## Calculated electronic permittivity and maximum zone-centre phonon frequency without LO shift for crystals of space group Fm-3m

For 11 crystals of space group Fm-3m, electronic permittivity and maximum zone-centre phonon frequency without LO shift were calculated with PBE using VASP. The results are listed below.

```
crystal    electronic relative permittivity  max. phonon at Γ, no LO shift (cm⁻¹)
Cs2SiF6                                1.97                                683.47
Rb2SnCl6                               2.73                                285.98
Tl2SnCl6                               3.51                                288.80
YTl2AuCl6                              3.96                                291.25
Sr2TaAlO6                              4.34                                829.63
Ba2YBiO6                               4.79                                680.28
Ba2NbAlO6                              4.88                                720.01
Ba2HfPbO6                              5.20                                725.83
Ba2HfTiO6                              5.49                                757.78
Sr2TiPbO6                              5.70                                758.26
K2TaNbO6                               5.98                                866.51
```

The table shows a tendency for maximum zone-centre phonon frequency without LO shift to be higher where electronic permittivity is higher. Ba2HfPbO6 and Sr2TaAlO6 run against this tendency. Ba2HfPbO6 has the higher electronic permittivity, 5.20 against 4.34, yet its maximum zone-centre phonon frequency without LO shift is lower: 725.83 cm⁻¹ against 829.63 cm⁻¹.